Summary of Debye temperature, elastic constant C13, density and elastic constant C11 for crystals that contain sodium

Calculations with SevenNet-l3i5+D3(BJ) in SevenNet gave the Debye temperature, elastic constant C13, density and elastic constant C11 listed here for 15 crystals that contain sodium.

```
crystal     structure  elastic Debye temperature (K)  C13 (GPa)  density (g/cm³)  C11 (GPa)
NaLiTa2O6      P4/mmm                         566.01       72.6              6.5     455.56
KNaTa2O6       P4/mmm                         565.22       72.2              6.8     433.82
NaLaSn2O6      P4/mmm                         495.69       97.4              6.1     290.93
NaSn2BiO6      P4/mmm                         447.09       95.5              7.1     267.61
Na2NbBiO6          R3                         437.93       91.6              5.8     219.53
NaBiO3           R-3c                         333.97       64.7              6.9     190.78
NaAsSe2          R-3m                         258.59       27.7              4.7      87.91
NaSbSe2          R-3m                         226.84       28.2              5.0      73.99
NaBiSe2          R-3m                         196.42       26.7              6.2      71.51
Na3LiS4         P-3m1                         289.43       15.0              2.2      55.92
Na3AsSe3          R3c                         189.78       18.9              3.8      46.62
Na2InH4IO4     P4/nmm                         262.87       28.9              3.5      40.94
NaN3             R-3m                         271.63       25.0              1.9      39.70
Na5Cl4F        I4/mmm                         289.23       10.6              2.1      38.84
CsNaI2O8         R-3m                         163.62        5.0              4.0      28.48
```

The Debye temperature ranged from 163.62 K for CsNaI2O8 to 566.01 K for NaLiTa2O6. On the whole, the elastic constant C11 rose with the Debye temperature, though not in every case. One exception was Na5Cl4F: its Debye temperature was higher than that of NaBiSe2 (289.23 K against 196.42 K), yet its elastic constant C11 was lower (38.84 GPa against 71.51 GPa).